Calculated elastic constant C33, maximum zone-centre phonon frequency without LO shift, lattice parameter c and longitudinal speed of sound of crystals of space group P3

SevenNet-l3i5 calculations in SevenNet give the elastic constant C33, maximum zone-centre phonon frequency without LO shift, lattice parameter c and longitudinal speed of sound shown below for 7 crystals of space group P3.

| crystal | C33 (GPa) | max. phonon at Γ, no LO shift (cm⁻¹) | c (Å) | longitudinal speed of sound (km/s) |
|---|---|---|---|---|
| Ta3V3C2N | 343 | 637.1 | 4.722 | 5.793 |
| Ta3W3C2N | 331 | 556.7 | 4.874 | 4.673 |
| Zn6Te4SeS | 96 | 276.6 | 6.951 | 3.760 |
| Ta3Mo3C2N | 344 | 522.4 | 4.844 | 5.427 |
| Mg6Te4SeS | 57 | 305.3 | 7.226 | 3.979 |
| Ta2NbC3 | 638 | 743.6 | 5.993 | 5.591 |
| Hf3Ta3C2N | 289 | 495.1 | 5.114 | 4.613 |

A higher elastic constant C33 mostly goes with a higher maximum zone-centre phonon frequency without LO shift. One case against the tendency is Zn6Te4SeS versus Mg6Te4SeS: elastic constant C33 96 GPa against 57 GPa, but maximum zone-centre phonon frequency without LO shift 276.6 cm⁻¹ against 305.3 cm⁻¹, so the maximum zone-centre phonon frequency without LO shift of Zn6Te4SeS is lower.